Given: the mean nearest-neighbour distance, density of states near the Fermi level and net spin moment per atom of 8 crystals of three elements, as calculated with PBE in VASP.

| crystal | mean nearest-neighbour distance (Å) | DOS within 0.2 eV of the Fermi level (states/eV per atom) | net moment per atom (μB) |
|---|---|---|---|
| AlFe2B2 (Cmmm) | 2.0109 | 0.39 | 0.5 |
| FeCo2Se4 (C2/m) | 2.3884 | 0.57 | 0.3 |
| TiFeAs (P-62m) | 2.4749 | 0.58 | 0.4 |
| Co8RhRu (P3m1) | 2.4909 | 1.03 | 1.3 |
| FeCoPd (P3m1) | 2.4978 | 1.17 | 1.6 |
| MnGaPt (P6_3/mmc) | 2.5959 | 0.60 | 1.2 |
| LaCrGe2 (Cmcm) | 2.7141 | 0.56 | 0.9 |
| GdCuSb2 (P4/nmm) | 2.9049 | 0.37 | 1.7 |

GdCuSb2 has the largest net spin moment per atom in the table, 1.7 μB. FeCo2Se4 has the smallest net spin moment per atom, 0.3 μB. As a tendency, the mean nearest-neighbour distance is larger where the net spin moment per atom is larger. Co8RhRu and LaCrGe2 go against it. Although the net spin moment per atom of Co8RhRu (1.3 μB) is larger than that of LaCrGe2 (0.9 μB), its mean nearest-neighbour distance (2.4909 Å) is smaller than the 2.7141 Å of LaCrGe2. The 4 crystals that contain iron have a mean net spin moment per atom of 0.7 μB, the others one of 1.3 μB.